### The Debye temperature, shear modulus and lattice parameter a of crystals of space group Im-3m

Calculated values of the Debye temperature, shear modulus and lattice parameter a are given below for 10 crystals of space group Im-3m. They were obtained with EAM, using LAMMPS 22 Jul 2025.

```
crystal    elastic Debye temperature (K)  shear modulus (GPa)  a (Å)
Ta7Ag                             255.02                63.35  6.618
Al12AgAu3                         257.64                24.37  8.132
Al12Ag3Au                         293.62                26.20  8.122
Ta3Mo5                            360.17                97.55  6.401
Al12Cu3Pt                         396.58                42.02  7.912
Fe4Co3Ni                          402.68                61.40  5.673
Fe7Pt                             425.34                87.79  5.692
AgMo7                             430.75               108.25  6.342
Fe7W                              445.30                93.14  5.783
FeMo7                             458.26               116.15  6.241
```

At one end of the range lies FeMo7, with a shear modulus of 116.15 GPa, and at the other end lies Al12AgAu3, with a shear modulus of 24.37 GPa. Crystals with a higher Debye temperature tend to have a higher shear modulus as well. Comparison of Al12Ag3Au with Ta7Ag shows a departure from this pattern. The Debye temperature of Al12Ag3Au is higher (293.62 K compared with 255.02 K), whereas its shear modulus is lower (26.20 GPa compared with 63.35 GPa). Of the crystals listed, 3 contain aluminium. Their mean shear modulus is 30.86 GPa, against 89.66 GPa for the others.